### Crystals of space group Pmn2_1 and their volume per atom and minimum optical phonon frequency

For 8 crystals of space group Pmn2_1 we ran PET-OMat-S calculations in UPET 0.3.1. The table shows the resulting volume per atom and minimum optical phonon frequency.

| crystal | volume per atom (Å³) | min. optical phonon at Γ (cm⁻¹) |
|---|---|---|
| In2SbAs | 32.94 | 40 |
| AuIrGe2 | 17.37 | 29 |
| InNi2Sb | 16.96 | 78 |
| ScVGe2 | 16.86 | 107 |
| PtIrSiGe | 15.61 | 61 |
| IrRuSiGe | 14.60 | 89 |
| NiPtGe | 14.40 | 43 |
| CoCu2AuP2 | 14.33 | 31 |

Among these crystals, ScVGe2 has the highest minimum optical phonon frequency (107 cm⁻¹) and AuIrGe2 the lowest (29 cm⁻¹). We do not see any clear link between volume per atom and minimum optical phonon frequency for these crystals. IrRuSiGe and CoCu2AuP2 almost match in volume per atom, at 14.60 Å³ and 14.33 Å³, but differ clearly in minimum optical phonon frequency, at 89 cm⁻¹ and 31 cm⁻¹.

A calculated crystal is not always one that can be made. Some of the crystals here exist only on paper, and calculations like these cannot settle the question.